**Calculated maximum atomic spin moment and formation energy for crystals of space group F-43m**

Using Quantum ESPRESSO and PBEsol, we determined the maximum atomic spin moment and formation energy of 10 crystals of space group F-43m. The table summarizes these results. The mean atomic mass was not a result of the calculations but followed from the chemical formula.

| crystal | max. spin moment of an atom (μB) | formation energy (eV/atom) | mean atomic mass (u) |
|---|---|---|---|
| KLaHfRuO6 | 1.0 | -2.5238 | 55 |
| Al4FeHgO8 | 3.2 | -2.3247 | 35 |
| MgCr4CoO8 | 2.3 | -1.8461 | 30 |
| Mn4ZnCuO8 | 1.9 | -1.5629 | 34 |
| MnCr4FeS8 | 3.8 | -0.6243 | 41 |
| Al4FeHgSe8 | 3.2 | -0.6174 | 71 |
| MnInNiPt | 3.7 | -0.2137 | 106 |
| MnInNiPd | 3.7 | -0.1916 | 84 |
| MnNiRhPb | 3.7 | 0.0801 | 106 |
| InAgPdRe | 1.6 | 0.5151 | 129 |

The mean atomic mass tended to rise with the formation energy. The comparison of Mn4ZnCuO8 with KLaHfRuO6 ran counter to this: a formation energy of -1.5629 eV/atom against -2.5238 eV/atom came with a mean atomic mass of 34 u against 55 u, so the mean atomic mass of Mn4ZnCuO8 was lower.

Whether every crystal considered here can be synthesised was not addressed by these calculations, and some of them are known only in theory.